For 11 films with (11-20) faces, the work function and density of states near the Fermi level were calculated with HSE06 in the unnamed code and collected in the table below. The crystal structures had been relaxed with r2SCAN before these calculations.

```
crystal,crystal structure,film,work function (eV),DOS within 0.2 eV of the Fermi level (states/eV per atom)
Sc3S2(11-20),R-3m,5.3 Å,2.95,0.705
BaPdAs(11-20),P-6m2,8.6 Å,3.23,0.354
Zr2S(11-20),CdI2 type,7.0 Å,3.29,0.571
Zr2TaSiC4(11-20),P3m1,5.1 Å,3.45,0.228
YGaPt2(11-20),P6_3/mmc,10.8 Å,3.93,0.383
VSi2(11-20),P6_222,7.5 Å,4.42,0.386
V2Ru3Ge2(11-20),R3m,4.1 Å,4.47,0.247
VGe2(11-20),P6_222,4.0 Å,4.51,0.462
Hf4BiAsP2(11-20),P-6m2,3.7 Å,4.51,0.376
Al3Ni2(11-20),P-3m1,4.0 Å,4.58,0.487
RuO3(11-20),P6_322,11.8 Å,7.00,0.299
```

No clear connection between the work function and the density of states near the Fermi level appeared in these data.